The numbers below are calculated, not measured: maximum shift of a host atom, gap between filled and empty levels and defect formation energy for 12 point defects in crystals that contain sulfur, obtained with r2SCAN+rVV10 in the unnamed plane-wave code.

```json
[
  {"crystal": "ZnHgSeS", "crystal structure": "P3m1", "defect": "Zn vacancy (next to 3 S and 1 Se), cell of 31 atoms", "max. shift of a host atom (Å)": 0.171, "gap between filled and empty levels (eV)": 0.000, "defect formation energy (eV)": 3.38},
  {"crystal": "Mn2Ga2S5", "crystal structure": "P-3m1", "defect": "H interstitial, cell of 37 atoms", "max. shift of a host atom (Å)": 0.620, "gap between filled and empty levels (eV)": 0.000, "defect formation energy (eV)": 1.14},
  {"crystal": "PtSn2Se3S3", "crystal structure": "Cm", "defect": "Pt vacancy, cell of 35 atoms", "max. shift of a host atom (Å)": 0.485, "gap between filled and empty levels (eV)": 0.000, "defect formation energy (eV)": 5.28},
  {"crystal": "MoTeS", "crystal structure": "Cm", "defect": "H interstitial, cell of 28 atoms", "max. shift of a host atom (Å)": 0.058, "gap between filled and empty levels (eV)": 0.000, "defect formation energy (eV)": 1.27},
  {"crystal": "PbSnS2", "crystal structure": "Amm2", "defect": "Sn-on-S antisite (1-fold site), cell of 24 atoms", "max. shift of a host atom (Å)": 0.224, "gap between filled and empty levels (eV)": 0.000, "defect formation energy (eV)": 3.68},
  {"crystal": "CrSBr", "crystal structure": "Pmmn", "defect": "Cr vacancy, cell of 35 atoms", "max. shift of a host atom (Å)": 0.233, "gap between filled and empty levels (eV)": 0.161, "defect formation energy (eV)": 5.03},
  {"crystal": "MoS2", "crystal structure": "P6_3/mmc", "defect": "S interstitial, +0.75% biaxial strain in the (0001) plane, cell of 25 atoms", "max. shift of a host atom (Å)": 1.025, "gap between filled and empty levels (eV)": 0.540, "defect formation energy (eV)": 4.13},
  {"crystal": "CrCuS2", "crystal structure": "R3m", "defect": "S interstitial, cell of 29 atoms", "max. shift of a host atom (Å)": 0.614, "gap between filled and empty levels (eV)": 0.588, "defect formation energy (eV)": 1.78},
  {"crystal": "Sn2SeS", "crystal structure": "Pmn2_1", "defect": "Se vacancy, cell of 31 atoms", "max. shift of a host atom (Å)": 0.477, "gap between filled and empty levels (eV)": 0.625, "defect formation energy (eV)": 2.40},
  {"crystal": "SnS2", "crystal structure": "CdI2 type", "defect": "S interstitial, +1.6% biaxial strain in the (0001) plane, cell of 28 atoms", "max. shift of a host atom (Å)": 1.321, "gap between filled and empty levels (eV)": 0.844, "defect formation energy (eV)": 2.23},
  {"crystal": "CdPbSeS", "crystal structure": "R3m", "defect": "Se-on-Pb antisite, cell of 28 atoms", "max. shift of a host atom (Å)": 0.304, "gap between filled and empty levels (eV)": 1.287, "defect formation energy (eV)": 2.02},
  {"crystal": "Zn4SeS3", "crystal structure": "P3m1", "defect": "S vacancy (site 3 of 3), cell of 31 atoms", "max. shift of a host atom (Å)": 0.709, "gap between filled and empty levels (eV)": 1.437, "defect formation energy (eV)": 4.32}
]
```

If you compare the maximum shift of a host atom column with the defect formation energy column, there is no clear pattern between them in this set. In this set, the Pt vacancy in PtSn2Se3S3 has the highest defect formation energy, 5.28 eV, and the H interstitial in Mn2Ga2S5 the lowest, 1.14 eV. The Pt vacancy in PtSn2Se3S3 and the Se vacancy in Sn2SeS have nearly the same maximum shift of a host atom (0.485 Å and 0.477 Å), but their defect formation energy differs clearly: 5.28 eV against 2.40 eV.

The defect energies are for neutral defects, with atoms taken from or given to the pure elements.